This table gives calculated elastic constant C12, density and elastic constant C13 for 7 crystals that contain selenium. All values come from PET-MAD-S 1.6+D3(BJ) calculations that we run in UPET.

| crystal | structure | C12 (GPa) | density (g/cm³) | C13 (GPa) |
|---|---|---|---|---|
| AlAsSe2S2 | P-4 | 1.10 | 3.345 | 11 |
| AlPSe2S2 | P-4 | 1.84 | 3.002 | 11 |
| GaIn3Se3S | P3m1 | 25.82 | 5.198 | 13 |
| In2SeS | P-3m1 | 26.88 | 5.086 | 14 |
| InSbTeSe2 | R3m | 34.77 | 6.280 | 21 |
| Cd6SeS5 | P3m1 | 54.39 | 4.960 | 46 |
| Ge2SeS3 | P3m1 | 55.56 | 4.340 | 11 |

Of all the crystals here, InSbTeSe2 shows the highest density, at 6.280 g/cm³, while AlPSe2S2 shows the lowest density, at 3.002 g/cm³. As a rule, the table shows a higher density for crystals whose elastic constant C13 is higher. The trend breaks for Cd6SeS5 and GaIn3Se3S. Although the elastic constant C13 of Cd6SeS5 is higher (46 GPa, compared with 13 GPa for GaIn3Se3S), the density of Cd6SeS5 is lower (4.960 g/cm³, compared with 5.198 g/cm³).

The calculations leave open whether each crystal can be made. Some of them are known only on paper.